### Crystals that contain aluminium: elastic constant C12, transverse speed of sound and density

For 10 crystals that contain aluminium, we calculated the elastic constant C12, transverse speed of sound and density. The calculations used PBEsol and were carried out in VASP 6.6.1. These results say nothing about whether each crystal can be made. Some of them are purely theoretical.

| crystal | structure | C12 (GPa) | transverse speed of sound (km/s) | density (g/cm³) |
|---|---|---|---|---|
| Al3AsPN | P3m1 | 71.0 | 3.45 | 3.16 |
| MgZnAl4Te8 | F-43m | 44.5 | 2.03 | 5.20 |
| AlIn3Sb2P2 | R3m | 38.8 | 2.22 | 4.94 |
| Al3GaSb4 | P-43m | 39.9 | 2.54 | 4.54 |
| BaAlSi | P-6m2 | 35.5 | 3.14 | 3.96 |
| Ti3AlN4 | Pm-3m | 155.8 | 6.16 | 5.15 |
| Al3GaSb2As2 | P-4m2 | 26.1 | 2.78 | 4.37 |
| NbAl3Ni2 | P4/mmm | 103.7 | 3.73 | 6.09 |
| Al3CuPt | P3m1 | 92.7 | 3.19 | 7.35 |
| GaAlN2 | P3m1 | 132.7 | 4.88 | 4.74 |

As a rule, the elastic constant C12 is higher where the transverse speed of sound is higher. Compare BaAlSi with MgZnAl4Te8. The transverse speed of sound is 3.14 km/s for BaAlSi and 2.03 km/s for MgZnAl4Te8. The elastic constant C12 is 35.5 GPa for BaAlSi and 44.5 GPa for MgZnAl4Te8. So BaAlSi has the higher transverse speed of sound but the lower elastic constant C12.